**Calculated density of states near the Fermi level and change in volume per atom for point defects in crystals that contain zirconium**

Listed here are 14 point defects in crystals that contain zirconium with their density of states near the Fermi level and change in volume per atom. These are calculated values, obtained with PBEsol in the unnamed code, not measurements.

```json
[
  {"crystal": "Zr5C3N2", "crystal structure": "R-3m", "defect": "Ti-doped, cell of 30 atoms", "DOS within 0.4 eV of the Fermi level (states/eV per atom)": 0.2, "change in volume (%)": -1.3},
  {"crystal": "Zr8C3N5", "crystal structure": "Cm", "defect": "Si-doped, cell of 48 atoms", "DOS within 0.4 eV of the Fermi level (states/eV per atom)": 0.3, "change in volume (%)": 2.0},
  {"crystal": "ZrHfN2", "crystal structure": "P4/mmm", "defect": "C-doped, +1% biaxial strain in the (001) plane, cell of 32 atoms", "DOS within 0.4 eV of the Fermi level (states/eV per atom)": 0.3, "change in volume (%)": 0.3},
  {"crystal": "Zr2Ta5C7", "crystal structure": "C2/m", "defect": "V-doped, cell of 28 atoms", "DOS within 0.4 eV of the Fermi level (states/eV per atom)": 0.3, "change in volume (%)": -1.0},
  {"crystal": "ZrTi3Si8", "crystal structure": "Amm2", "defect": "As-doped, cell of 36 atoms", "DOS within 0.4 eV of the Fermi level (states/eV per atom)": 0.3, "change in volume (%)": 0.5},
  {"crystal": "Zr5HfN6", "crystal structure": "C2/m", "defect": "16.7% F", "DOS within 0.4 eV of the Fermi level (states/eV per atom)": 0.4, "change in volume (%)": 2.9},
  {"crystal": "ZrHfTiN3", "crystal structure": "P3m1", "defect": "V-doped, cell of 24 atoms", "DOS within 0.4 eV of the Fermi level (states/eV per atom)": 0.4, "change in volume (%)": -1.9},
  {"crystal": "ZrTi4N5", "crystal structure": "R-3m", "defect": "O-doped, cell of 40 atoms", "DOS within 0.4 eV of the Fermi level (states/eV per atom)": 0.4, "change in volume (%)": 0.2},
  {"crystal": "Zr2Ti3N5", "crystal structure": "R-3m", "defect": "20% O", "DOS within 0.4 eV of the Fermi level (states/eV per atom)": 0.4, "change in volume (%)": 0.8},
  {"crystal": "Zr4Ta3VC4N4", "crystal structure": "P3m1", "defect": "Bi-doped, cell of 32 atoms", "DOS within 0.4 eV of the Fermi level (states/eV per atom)": 0.5, "change in volume (%)": 2.8},
  {"crystal": "ZrPdAs", "crystal structure": "P-62m", "defect": "Nb-doped, cell of 27 atoms", "DOS within 0.4 eV of the Fermi level (states/eV per atom)": 0.6, "change in volume (%)": -0.7},
  {"crystal": "Zr5TaGe4", "crystal structure": "P4/m", "defect": "In-doped, cell of 30 atoms", "DOS within 0.4 eV of the Fermi level (states/eV per atom)": 0.6, "change in volume (%)": 1.4},
  {"crystal": "ZrNi4As2", "crystal structure": "P4_2/mnm", "defect": "6.25% Al", "DOS within 0.4 eV of the Fermi level (states/eV per atom)": 0.7, "change in volume (%)": 1.3},
  {"crystal": "Zr6In2Co", "crystal structure": "P-62m", "defect": "Sc-doped, cell of 27 atoms", "DOS within 0.4 eV of the Fermi level (states/eV per atom)": 1.1, "change in volume (%)": 0.1}
]
```

The largest change in volume per atom in the table belongs to Zr5HfN6 with 16.7% F (2.9 %). The smallest change in volume per atom belongs to V-doped ZrHfTiN3 (-1.9 %). The change in volume per atom does not follow the density of states near the Fermi level in any clear way across the crystals listed.